In the table, calculated values of the electron affinity, ionisation energy and minimum direct gap are given for 10 films that contain silicon. The calculations were performed with GPAW at the HSE06@PBE level. Structural relaxation had been performed with PBEsol before the calculations reported here.

```
crystal        crystal structure                              film  electron affinity (eV)  ionisation energy (eV)  minimum direct gap (eV)
BaSiN2(001)                 Cmce                             7.6 Å                     1.1                    3.92                    2.997
Cs2SiF6(110)               Fm-3m                             6.3 Å                     1.2                    9.69                    8.536
Y2HfSiO7(010)                 Cm                             4.6 Å                     1.3                    6.06                    4.946
ZrSiO4(001)                    –             8 Å, O at the surface                     2.5                    8.70                    6.321
ZrSiC2(10-10)             P6_3mc                            14.2 Å                     2.8                    3.50                    0.890
SiGe(001)                   C2/c                   5.6 Å, H-capped                     2.9                    5.69                    2.837
SiGe2Sn(110)               I-42d                  10.3 Å, H-capped                     3.3                    4.78                    1.557
Si2Ge2H(010)                   –  13 Å, H-capped, H at the surface                     3.6                    4.67                    1.264
Si2CN4(010)               P2_1/m                             6.9 Å                     3.9                    6.06                    2.177
SiO2(0001)                     –             9 Å, O at the surface                     4.1                    9.75                    5.697
```

The largest minimum direct gap in the table is found for Cs2SiF6(110) (8.536 eV), and the smallest for ZrSiC2(10-10) (0.890 eV). A tendency is observed for the ionisation energy to be higher where the minimum direct gap is larger. Not every pair fits. For BaSiN2(001) the minimum direct gap is 2.997 eV and the ionisation energy is 3.92 eV. For SiGe2Sn(110) they are 1.557 eV and 4.78 eV. The ionisation energy of BaSiN2(001) is lower, although its minimum direct gap is larger. The mean minimum direct gap is 5.655 eV for the 3 crystals that contain oxygen and 2.894 eV for those that do not.